Calculated values of electron affinity, ionisation energy and minimum direct gap, films with (110) faces that contain sulfur

Values of electron affinity, ionisation energy and minimum direct gap were calculated for 7 films with (110) faces that contain sulfur using LDA in GPAW and are tabulated here. All structures had previously been relaxed with PBEsol.

```
crystal,crystal structure,film,electron affinity (eV),ionisation energy (eV),minimum direct gap (eV)
TiSnS4(110),Imma,12.5 Å,5.81,6.19,0.460
Hg2SeS(110),Pmc2_1,7.4 Å,5.03,5.61,0.582
CdS(110),zinc blende,10.3 Å,4.74,6.14,1.409
AgGaS2(110),I-42d,12.0 Å,4.65,6.17,1.523
SnS(110),Pnma,5.6 Å,4.56,5.39,1.051
Zn2SeS(110),–,"8 Å, S at the surface",4.23,6.09,1.860
RbInS2(110),I-42d,10.4 Å,3.41,5.33,1.939
```

TiSnS4(110) shows the largest electron affinity in the table (5.81 eV). The smallest electron affinity belongs to RbInS2(110) (3.41 eV). In general, a larger electron affinity goes with a smaller minimum direct gap in this table. The tendency does not hold for CdS(110) and SnS(110). Although CdS(110) has a larger electron affinity (4.74 eV against 4.56 eV), its minimum direct gap is larger (1.409 eV against 1.051 eV).